**Results for crystals of space group Cm that contain sulfur: minimum optical phonon frequency, mean nearest-neighbour distance, density and shear modulus**

Below are calculated values for 18 crystals of space group Cm that contain sulfur. The table gives the minimum optical phonon frequency, mean nearest-neighbour distance, density and shear modulus, computed with SevenNet-0 in SevenNet 0.13.0.

| crystal | min. optical phonon at Γ (cm⁻¹) | mean nearest-neighbour distance (Å) | density (g/cm³) | shear modulus (GPa) |
|---|---|---|---|---|
| Zn3Be3Se2S4 | 86.8 | 2.1963 | 3.8 | 34.9 |
| Cd7HgS8 | 30.9 | 2.5752 | 4.9 | 13.2 |
| Hg2SeS | 17.1 | 2.6357 | 7.3 | 10.6 |
| ZnCd4HgS6 | 28.7 | 2.5029 | 5.0 | 15.8 |
| Sn4Se3S5 | 35.9 | 2.6434 | 4.7 | 15.0 |
| MgCd4Se2S3 | 41.9 | 2.7065 | 5.6 | 24.6 |
| Mg5Se2S3 | 72.2 | 2.4945 | 2.5 | 19.6 |
| Cd3Hg3Se2S4 | 18.9 | 2.6042 | 6.1 | 12.8 |
| Mg3HgS4 | 47.5 | 2.4819 | 3.5 | 18.9 |
| SnPb2SeS2 | 22.7 | 2.9076 | 6.8 | 12.1 |
| Zn5Cd3Se3S5 | 35.8 | 2.4293 | 4.7 | 20.1 |
| MgSn4Se2S3 | 24.4 | 2.7298 | 5.0 | 18.5 |
| Ga2Se2S | 37.3 | 2.3770 | 4.4 | 14.9 |
| Cd4TeSeS2 | 34.9 | 2.6343 | 5.1 | 12.1 |
| Al2Se2S | 47.4 | 2.3425 | 3.3 | 18.2 |
| Al3GaS6 | 63.1 | 2.3084 | 3.0 | 32.9 |
| Zn5CdSe3S3 | 53.9 | 2.4090 | 4.7 | 23.1 |
| Cu2HgSiTe3S | 26.9 | 2.4313 | 6.0 | 12.1 |

Zn3Be3Se2S4 has the highest minimum optical phonon frequency in the table, 86.8 cm⁻¹. Hg2SeS has the lowest, 17.1 cm⁻¹. Crystals with a higher minimum optical phonon frequency mostly have a lower density. An exception to the trend: MgCd4Se2S3 has a higher minimum optical phonon frequency than Cd7HgS8 (41.9 cm⁻¹ against 30.9 cm⁻¹), but a higher density (5.6 g/cm³ against 4.9 g/cm³). Zn3Be3Se2S4 and Al2Se2S form one more exception. The minimum optical phonon frequency is higher for Zn3Be3Se2S4 (86.8 cm⁻¹) than for Al2Se2S (47.4 cm⁻¹). The density, however, is higher for Zn3Be3Se2S4. It is 3.8 g/cm³, compared with 3.3 g/cm³ for Al2Se2S. The 6 crystals that contain mercury have a mean minimum optical phonon frequency of 28.3 cm⁻¹. The others have a mean of 46.4 cm⁻¹. Not every crystal here is known to exist. Some are only hypothetical, and the calculations cannot tell which can be made.